## Crystals that contain rubidium compared by band gaps

For 12 crystals that contain rubidium, the band gaps below were calculated with PBE+D3(BJ) in Quantum ESPRESSO 7.5. All calculations use structures relaxed earlier with PBE. No calculation enters the mean atomic mass, which follows from the formula. Measured band gaps are usually larger than those from PBE+D3(BJ).

```json
[
  {"crystal": "RbBa2PCl2 (P-6m2)", "mean atomic mass (u)": 77, "band gap (eV)": 1.293},
  {"crystal": "Rb2SrPbBr6 (P2_1/c)", "mean atomic mass (u)": 95, "band gap (eV)": 2.653},
  {"crystal": "Cs2RbI3 (I4/mmm)", "mean atomic mass (u)": 122, "band gap (eV)": 3.807},
  {"crystal": "RbTlBi2O4 (C2)", "mean atomic mass (u)": 96, "band gap (eV)": 2.116},
  {"crystal": "RbO3 (I4/mcm)", "mean atomic mass (u)": 33, "band gap (eV)": 0.000},
  {"crystal": "RbNaHI (P4mm)", "mean atomic mass (u)": 59, "band gap (eV)": 3.293},
  {"crystal": "CsRbClF (P4mm)", "mean atomic mass (u)": 68, "band gap (eV)": 4.793},
  {"crystal": "Rb3I2Br (P-3m1)", "mean atomic mass (u)": 98, "band gap (eV)": 3.725},
  {"crystal": "Rb2BaSrBr6 (P2_1/c)", "mean atomic mass (u)": 88, "band gap (eV)": 4.406},
  {"crystal": "Cs2RbBr3 (I4/mmm)", "mean atomic mass (u)": 98, "band gap (eV)": 4.209},
  {"crystal": "Cs2RbF3 (I4/mmm)", "mean atomic mass (u)": 68, "band gap (eV)": 5.206},
  {"crystal": "Cs2RbCl3 (I4/mmm)", "mean atomic mass (u)": 76, "band gap (eV)": 4.794}
]
```

Across these entries, band gap and mean atomic mass vary without a clear connection. The largest band gap belongs to Cs2RbF3, the smallest to RbO3.